# The net spin moments per atom of crystals that contain cobalt

This table gives the net spin moments per atom of 9 crystals that contain cobalt. The figures were calculated, using r2SCAN within the unnamed code. We take the structures as relaxed with PBEsol, a separate method from the one behind the tabulated values. The mean atomic mass in the table is not a calculated result. It follows directly from the chemical formula.

```
crystal,structure,mean atomic mass (u),net moment per atom (μB)
Y2MnCoO6,P-6m2,39,0.78
Mn2CoNiP2,P2_1/m,48,0.95
Co2Si,Pnma,49,0.49
Co8Si3Ge,Pm,52,0.51
ScMnCo,Imma,53,0.82
Co3Ni4Cu3,P3m1,60,0.79
Fe3CoPd3,I4mm,78,1.68
LaTbFe2Co2,Imm2,88,2.00
CoNiPt,P3m1,104,0.98
```

The mean atomic mass and the net spin moment per atom tend to rise together: a higher mean atomic mass mostly goes with a larger net spin moment per atom. Compare Co2Si with Y2MnCoO6. The mean atomic mass is 49 u for Co2Si and 39 u for Y2MnCoO6, so Co2Si has the higher mean atomic mass, but its net spin moment per atom is smaller: 0.49 μB against 0.78 μB. Compare also Co8Si3Ge with Mn2CoNiP2. Of the two, Co8Si3Ge has the higher mean atomic mass, 52 u as opposed to 48 u, and yet the smaller net spin moment per atom, 0.51 μB as opposed to 0.95 μB. The net spin moment per atom ranges from 0.49 μB for Co2Si up to 2.00 μB for LaTbFe2Co2.